Below you find the ionisation energy, mean nearest-neighbour distance and minimum direct gap for 9 films that contain oxygen. The numbers are calculated values. We used LDA in SIESTA.

| crystal | crystal structure | film | ionisation energy (eV) | mean nearest-neighbour distance (Å) | minimum direct gap (eV) |
|---|---|---|---|---|---|
| Bi2SeO2(101) | I4/mmm | 7.5 Å | 4.820 | 2.342 | 1.7 |
| K2PdO2(010) | Immm | 7.9 Å | 2.320 | 2.192 | 0.4 |
| MgO(001) | rock salt | 10.5 Å | 5.368 | 2.083 | 4.1 |
| SnO2(001) | Pbcn | 7.9 Å | 7.456 | 2.024 | 0.6 |
| NbInO4(001) | P2/c | 5.1 Å | 7.036 | 1.904 | 2.6 |
| SrW2O6(010) | C2/m | 4.4 Å | 6.468 | 1.880 | 2.8 |
| TiO2(100) | Pbcn | 9.2 Å | 7.968 | 1.836 | 2.4 |
| Hf3Si2O10(001) | – | 8 Å, Si at the surface | 7.368 | 1.819 | 3.2 |
| CaSO4(001) | Cmcm | 14.0 Å | 7.195 | 1.621 | 6.5 |

Crystals with a larger mean nearest-neighbour distance tend to have a lower ionisation energy. SnO2(001) and SrW2O6(010) break the pattern. SnO2(001) has the larger mean nearest-neighbour distance, at 2.024 Å against 1.880 Å. Its ionisation energy, 7.456 eV, is higher than the 6.468 eV of SrW2O6(010). The mean nearest-neighbour distance spans a range from 1.621 Å for CaSO4(001) to 2.342 Å for Bi2SeO2(101).